This entry covers 10 crystals of three elements. Their density of states near the Fermi level and net spin moment per atom were calculated with optB86b-vdW, using VASP 6.6.1. Structures were relaxed beforehand with PBEsol. The mean atomic mass needs no calculation. The formula fixes it.

| crystal | structure | mean atomic mass (u) | DOS within 0.2 eV of the Fermi level (states/eV per atom) | net moment per atom (μB) |
|---|---|---|---|---|
| BaMn2Al2 | I4/mmm | 60.2 | 1.361 | 0.0 |
| Nb4VN5 | I4/mmm | 49.3 | 0.562 | 0.1 |
| LaVO3 | cubic perovskite | 47.6 | 0.557 | 0.1 |
| Fe2MoB4 | Immm | 35.8 | 0.542 | 0.2 |
| CoMoSi | half-Heusler | 61.0 | 1.347 | 0.2 |
| Nb3CrN4 | C2/m | 48.3 | 0.513 | 0.3 |
| MnAlGe | P4/nmm | 51.5 | 0.544 | 0.6 |
| Mn2Fe2Co | C2/m | 56.1 | 1.423 | 1.6 |
| Fe3Co2Ni | P-3m1 | 57.3 | 1.229 | 2.0 |
| MnFe3Co2 | P-3m1 | 56.7 | 1.042 | 2.1 |

MnFe3Co2 has the largest net spin moment per atom in the table, at 2.1 μB. BaMn2Al2 has the smallest, at 0.0 μB. These data show no clear trend of net spin moment per atom with mean atomic mass. Split the table into the 4 crystals that contain cobalt and the rest. The mean net spin moment per atom is 1.5 μB for the first group and 0.2 μB for the second.